### Table of band gap and net spin moment per atom for crystals that contain oxygen

The band gap and net spin moment per atom in this table were calculated for 15 crystals that contain oxygen with r2SCAN. The calculations were run in GPAW. All structures used here had first been relaxed with PBEsol. The mean atomic mass follows from the formula, so it is not a calculated result.

```
crystal,structure,band gap (eV),net moment per atom (μB),mean atomic mass (u)
Ta2MnO6,P4_2/mnm,1.24,0.6,56.98
LaFeO3,cubic perovskite,0.00,0.8,48.55
LaFeO3,R-3c,0.00,0.8,48.55
CrAgO2,C2/m,1.54,0.0,47.97
Sr2CuTeO6,I4/m,0.86,0.1,46.24
Mn3Co3S2O4,C2/m,0.00,1.2,39.14
SrFeO3,cubic perovskite,0.00,0.8,38.29
InFe3O6,R3,1.50,0.5,37.83
Mn3Co3SO5,P31m,0.00,1.6,37.81
MnCoO2,P-3m1,0.00,1.5,36.47
Co3O4,Fd-3m,1.05,0.0,34.40
Mn3O4,Fdd2,1.11,0.0,32.69
InFeH2O4,Amm2,1.69,0.0,29.58
CrO2,P4_2/mnm,0.00,0.7,28.00
Al2CoO4,spinel,2.27,0.4,25.27
```

The band gap and the net spin moment per atom tend to move in opposite directions: a larger band gap usually comes with a smaller net spin moment per atom. Not every pair follows the pattern. For Al2CoO4 and Co3O4, the band gaps are 2.27 eV and 1.05 eV, so Al2CoO4 has the larger band gap, yet the net spin moments per atom are 0.4 μB and 0.0 μB, and the net spin moment per atom of Al2CoO4 is the larger one. Averaged over the 5 crystals that contain manganese, the net spin moment per atom is 1.0 μB, compared with 0.4 μB for the rest.